Calculated minimum direct gap, effective hole mass and effective electron mass for crystals of four elements

For 10 crystals of four elements, the table gives minimum direct gap, effective hole mass and effective electron mass. Everything in it was computed with LDA in SIESTA. Structural relaxation was done separately, with PBE, before any of these values were calculated.

```
crystal,structure,minimum direct gap (eV),hole mass (mₑ),electron mass (mₑ)
Mg2Cd3HgTe6,Cm,0.696,0.184,0.06
NaLiCu2Te2,P-3m1,0.741,0.221,0.09
MgZnCd2O4,P3m1,0.335,0.291,0.10
YScAl2N4,Pmm2,0.822,0.414,0.35
ZrTiPb2O6,Amm2,2.183,0.586,0.33
Pb8Te3Se4S,P3m1,0.937,0.841,0.41
KSn2BiO6,Amm2,1.337,1.633,0.30
KScTi2O6,Amm2,3.043,1.661,5.44
HfSi2SnO8,I-4m2,2.276,2.191,0.42
Mg4NbInO8,I-4,2.529,3.554,0.40
```

Of all the crystals listed, KScTi2O6 has the largest effective electron mass and Mg2Cd3HgTe6 the smallest effective electron mass: 5.44 mₑ and 0.06 mₑ, respectively. There is a general tendency for the effective electron mass to be larger where the effective hole mass is larger, with some exceptions. It doesn't hold for KSn2BiO6 and YScAl2N4. With 1.633 mₑ against 0.414 mₑ, KSn2BiO6 has the larger effective hole mass of the two, yet its effective electron mass (0.30 mₑ) is smaller than that of YScAl2N4 (0.35 mₑ). With 1.633 mₑ and 1.661 mₑ, KSn2BiO6 and KScTi2O6 are almost level in effective hole mass. Their effective electron mass is another matter: 0.30 mₑ against 5.44 mₑ.